The table below lists the density of states near the Fermi level, mean nearest-neighbour distance and formation energy of 9 crystals of space group P2/m that contain selenium, as calculated with PBE+D3(BJ) in VASP 6.6.1. Mean atomic masses are fixed by the chemical formula and therefore require no calculation.

| crystal | DOS within 0.2 eV of the Fermi level (states/eV per atom) | mean atomic mass (u) | mean nearest-neighbour distance (Å) | formation energy (eV/atom) |
|---|---|---|---|---|
| GaAsSe2S2 | 0.53 | 61.12 | 2.49 | -0.19 |
| ZrPtTe2Se2 | 0.32 | 116.57 | 2.66 | -0.64 |
| TaGaSe2S2 | 0.20 | 78.79 | 2.48 | -0.68 |
| YNbSe4 | 0.18 | 82.95 | 2.63 | -1.11 |
| VGaSe2S2 | 0.52 | 57.12 | 2.42 | -0.54 |
| NbGaSe2S2 | 0.27 | 64.12 | 2.48 | -0.64 |
| NbPtSe4 | 0.61 | 100.64 | 2.55 | -0.44 |
| TiSnSe4 | 0.29 | 80.41 | 2.60 | -0.68 |
| VPtSe4 | 0.50 | 93.65 | 2.51 | -0.43 |

Among the crystals in the table, GaAsSe2S2 has the highest formation energy, at -0.19 eV/atom, while YNbSe4 has the lowest, at -1.11 eV/atom. As a rule, those crystals whose density of states near the Fermi level is higher also have a formation energy that is higher. Not every pair follows the trend. VGaSe2S2, whose density of states near the Fermi level is higher than that of VPtSe4 (0.52 states/eV per atom versus 0.50 states/eV per atom), has a formation energy of -0.54 eV/atom, which is lower than the -0.43 eV/atom found for VPtSe4.